## Crystals of space group Imm2: maximum zone-centre phonon frequency without LO shift and bulk modulus

This table contains maximum zone-centre phonon frequency without LO shift and bulk modulus of 12 crystals of space group Imm2. The values come from SevenNet-0 calculations run in SevenNet 0.13.0.

```
crystal	max. phonon at Γ, no LO shift (cm⁻¹)	bulk modulus (GPa)
Ti4TaCN4	591	284.4
HfTaCrN3	487	271.6
Nb2CO	596	253.7
ZrHfRe2W2	174	222.6
HfTiSiGeO8	820	220.9
VNiPt	217	190.2
SrCaRu2O6	537	157.9
BaSrRu2O6	518	143.2
YNbO4	849	92.1
Al3AsP2	401	85.5
AlGaInP3	391	72.5
AlGaTlSb3	289	43.4
```

The maximum zone-centre phonon frequency without LO shift ranges from 174 cm⁻¹ for ZrHfRe2W2 to 849 cm⁻¹ for YNbO4. No clear relation between bulk modulus and maximum zone-centre phonon frequency without LO shift is seen in this table. ZrHfRe2W2 and HfTiSiGeO8 have nearly the same bulk modulus (222.6 GPa and 220.9 GPa) but clearly different maximum zone-centre phonon frequencies without LO shift (174 cm⁻¹ and 820 cm⁻¹). The mean maximum zone-centre phonon frequency without LO shift is 664 cm⁻¹ among the 5 crystals that contain oxygen and 364 cm⁻¹ among the rest.

Limitation: calculations like these say nothing about whether every crystal listed can be made. Several exist only on paper.